Data brief on crystals that contain phosphorus: formation energy and volume per atom

For 11 crystals that contain phosphorus, I give the formation energy and volume per atom below. These are calculated values, obtained with LDA as implemented in CP2K. Mean atomic masses come from the chemical formulas and are not part of the computed results. Caveat: calculations of this kind say nothing about whether all of these crystals can be made, and some have only been described on paper.

```
crystal,structure,formation energy (eV/atom),volume per atom (Å³),mean atomic mass (u)
InB7PN7,Imm2,-0.129,10.677,20
InB3P4,P-43m,0.013,14.357,34
TiP,WC type,-1.097,14.949,39
Ga3BP3N,Cm,-0.277,15.378,41
Ca6As3P,R-3m,-0.932,30.151,50
Zn3P2,Pn-3m,0.023,17.316,52
Ga3InP4,R3m,-0.349,20.971,56
In2AsP,Pmn2_1,-0.209,26.241,84
GaTlAsP,R3m,-0.064,24.365,95
In7SbAs5P,R3m,-0.177,28.082,95
In4BiSbP2,R3m,-0.064,29.778,106
```

Of all entries, Ca6As3P shows the largest volume per atom, 30.151 Å³. At the other end is InB7PN7, with 10.677 Å³. The volume per atom and the mean atomic mass tend to rise together in this table.

I note an exception in Ca6As3P and GaTlAsP. The volume per atom is 30.151 Å³ for Ca6As3P and 24.365 Å³ for GaTlAsP, and the mean atomic mass is 50 u and 95 u, so the mean atomic mass of Ca6As3P is lower. Ca6As3P and In4BiSbP2 have nearly the same volume per atom (30.151 Å³ and 29.778 Å³), but clearly different mean atomic masses: 50 u and 106 u.